Computed values of distance to the site's neighbours and substitution energy: point defects in crystals that contain tin

Values of distance to the site's neighbours and substitution energy are given for 10 point defects in crystals that contain tin. All were calculated with LDA in VASP.

```json
[
  {"crystal": "Mg2SiSnN4", "crystal structure": "I-4", "defect": "Ge-doped, cell of 32 atoms", "mean distance to neighbours (Å)": 1.856, "substitution energy (eV)": 2.4},
  {"crystal": "GeSn3O8", "crystal structure": "Immm", "defect": "Ga-doped, cell of 24 atoms", "mean distance to neighbours (Å)": 1.988, "substitution energy (eV)": 1.5},
  {"crystal": "Hf2SiSnO8", "crystal structure": "I-4m2", "defect": "Bi-doped, cell of 48 atoms", "mean distance to neighbours (Å)": 2.046, "substitution energy (eV)": 3.3},
  {"crystal": "Zn2GeSnO6", "crystal structure": "R3", "defect": "Au-doped, cell of 40 atoms", "mean distance to neighbours (Å)": 2.134, "substitution energy (eV)": 5.1},
  {"crystal": "BaSnO3", "crystal structure": "cubic perovskite", "defect": "Cl-doped, cell of 40 atoms", "mean distance to neighbours (Å)": 2.374, "substitution energy (eV)": 3.6},
  {"crystal": "NiSnSb2", "crystal structure": "R3m", "defect": "Fe-doped, cell of 28 atoms", "mean distance to neighbours (Å)": 2.428, "substitution energy (eV)": 0.9},
  {"crystal": "Sn4SeS7", "crystal structure": "R3m", "defect": "P-doped, cell of 24 atoms", "mean distance to neighbours (Å)": 2.569, "substitution energy (eV)": 2.2},
  {"crystal": "InAg6Sn", "crystal structure": "P4/mmm", "defect": "Sb-doped, +3% biaxial strain in the (001) plane, cell of 32 atoms", "mean distance to neighbours (Å)": 2.946, "substitution energy (eV)": 0.2},
  {"crystal": "Ge2SnTe2Se", "crystal structure": "P3m1", "defect": "In-doped, cell of 24 atoms", "mean distance to neighbours (Å)": 3.033, "substitution energy (eV)": -0.2},
  {"crystal": "Zr4CdSnC2", "crystal structure": "P-6m2", "defect": "Pb-doped, cell of 32 atoms", "mean distance to neighbours (Å)": 3.199, "substitution energy (eV)": 0.5}
]
```

A higher substitution energy mostly goes with a smaller distance to the site's neighbours in this set. The tendency does not hold in every case. Compare Au-doped Zn2GeSnO6 and Ge-doped Mg2SiSnN4: the former has the higher substitution energy (5.1 eV against 2.4 eV), but its distance to the site's neighbours is larger (2.134 Å against 1.856 Å). Splitting the table into the 4 crystals that contain oxygen and the rest gives a mean distance to the site's neighbours of 2.135 Å for the first group and 2.672 Å for the second.

Defect energies are for neutral defects, with atoms exchanged with the pure elements.